Calculations with UPET at the PET-OMat-S+D3(BJ) level furnish the minimum optical phonon frequency, Young's modulus, volume per atom and formation energy of the 16 crystals that contain titanium collected in the following table.

| crystal | min. optical phonon at Γ (cm⁻¹) | Young's modulus (GPa) | volume per atom (Å³) | formation energy (eV/atom) |
|---|---|---|---|---|
| ZrTiCo2P2 (P-4m2) | 167 | 264.4 | 13.97 | −1.05 |
| SrLiTiH6 (F-43m) | 161 | 56.2 | 12.04 | −0.24 |
| Ti2GaNi2P (R3m) | 139 | 210.4 | 14.01 | −0.72 |
| TiSi5N8 (I-4) | 130 | 275.2 | 10.08 | −1.18 |
| TiPBr (P3m1) | 110 | 57.3 | 20.80 | −0.90 |
| Ti2NiPtSi2 (Pmc2_1) | 105 | 259.2 | 13.56 | −0.99 |
| ZrTi3N4Cl4 (Cmm2) | 91 | 84.3 | 17.16 | −1.77 |
| Ti3Pt3SiGe2 (I-4m2) | 87 | 166.3 | 17.05 | −0.88 |
| TiSn3SeS7 (Cm) | 59 | 55.6 | 21.98 | −0.68 |
| TiPbCl6 (R3) | 38 | 15.2 | 27.64 | −1.68 |
| TiPbI3Cl3 (P3) | 29 | 9.9 | 34.46 | −1.33 |
| TiGeTe6 (C2/m) | 23 | 39.0 | 28.15 | −0.30 |
| HfTiS4 (P3m1) | 23 | 59.8 | 20.23 | −1.53 |
| TiSn3SeS7 (P3m1) | 14 | 50.8 | 22.08 | −0.71 |
| ZrHf2TiS8 (P2/m) | −50 | 72.7 | 20.82 | −1.61 |
| TiSnS4 (Imma) | −119 | 70.7 | 21.03 | −0.91 |

Taken as a whole, the table shows the volume per atom decreasing as the minimum optical phonon frequency increases, albeit not in every case. Compare TiPbI3Cl3 with TiSnS4: the minimum optical phonon frequency is higher for TiPbI3Cl3 (29 cm⁻¹, against −119 cm⁻¹), whereas the volume per atom is larger (34.46 Å³, against 21.03 Å³). Negative entries in the table of phonon frequencies are to be read as imaginary frequencies. Their presence shows that the structure, as given, is not stable.